**Formation energy and band gap of crystals of space group P6/mmm that contain nitrogen**

For 6 crystals of space group P6/mmm that contain nitrogen we have calculated the formation energy and band gap with PBE, and the runs were done in Quantum ESPRESSO. The results are tabulated below.

| crystal | formation energy (eV/atom) | band gap (eV) |
|---|---|---|
| Cs2Mg3SeN2 | -0.314 | 0.260 |
| Cs2Zn3TeN2 | -0.165 | 0.422 |
| Cs2Zn3SN2 | -0.137 | 0.283 |
| Cs2Zn3N2O | 0.024 | 0.000 |
| Cs2Mn3SeN2 | 0.087 | 0.000 |
| Cs2Cd3SeN2 | 0.134 | 0.000 |

On the whole, crystals with a larger band gap have a lower formation energy. The tendency is not without exceptions. Cs2Zn3TeN2 goes against this: its band gap is larger than that of Cs2Mg3SeN2 (0.422 eV against 0.260 eV), yet its formation energy is higher (-0.165 eV/atom against -0.314 eV/atom).